## Point defects in crystals that contain chromium: defect formation energy and maximum atomic spin moment

Here are defect formation energy and maximum atomic spin moment of 10 point defects in crystals that contain chromium. Every number comes from a PBE calculation in VASP.

```
crystal     crystal structure                                               defect  defect formation energy (eV)  max. spin moment of an atom (μB)
V2Cr2O7                  C2/m                     O interstitial, cell of 34 atoms                         -0.44                             2.837
LiCrSeS                   R3m                   S-on-Se antisite, cell of 28 atoms                         -0.29                             2.955
Cr2FeS4                spinel                         Fe vacancy, cell of 27 atoms                          0.66                             3.214
KCrP2S7                    C2                     S interstitial, cell of 34 atoms                          0.77                             2.789
Cs2CrAgCl6              P-3m1                         Cl vacancy, cell of 29 atoms                          2.10                             3.576
ZrHfCrN3                 P3m1  N vacancy (next to 3 Cr and 3 Hf), cell of 35 atoms                          2.13                             2.146
NbCrC2                   R-3m                     O interstitial, cell of 29 atoms                          3.00                             1.641
TiCrN2                 P4/mmm                     N interstitial, cell of 33 atoms                          3.89                             2.013
ZnCr2O4              I4_1/amd                          O vacancy, cell of 27 atoms                          4.53                             2.791
SrCrO3       cubic perovskite                         Sr vacancy, cell of 39 atoms                          6.42                             1.420
```

The maximum atomic spin moment of the Cl vacancy in Cs2CrAgCl6 is the largest in the set (3.576 μB), and that of the Sr vacancy in SrCrO3 is the smallest (1.420 μB). Crystals with a higher defect formation energy tend to have a smaller maximum atomic spin moment, though not without exceptions.

The Cl vacancy in Cs2CrAgCl6 and the O interstitial in V2Cr2O7 do not fit the tendency. The defect formation energy of the Cl vacancy in Cs2CrAgCl6 is higher (2.10 eV against -0.44 eV), while its maximum atomic spin moment is larger (3.576 μB against 2.837 μB). A further exception is the O vacancy in ZnCr2O4 against the N vacancy in ZrHfCrN3. The O vacancy in ZnCr2O4 has 4.53 eV for defect formation energy and the N vacancy in ZrHfCrN3 has 2.13 eV, so the O vacancy in ZnCr2O4 has the higher defect formation energy, while the maximum atomic spin moment of the O vacancy in ZnCr2O4 (2.791 μB) is larger than that of the N vacancy in ZrHfCrN3 (2.146 μB). With defect formation energy at 2.10 eV and 2.13 eV, the Cl vacancy in Cs2CrAgCl6 and the N vacancy in ZrHfCrN3 are almost equal there, yet their maximum atomic spin moment differs: 3.576 μB against 2.146 μB. For the defects: neutral charge state, with the pure elements as the reservoir for exchanged atoms.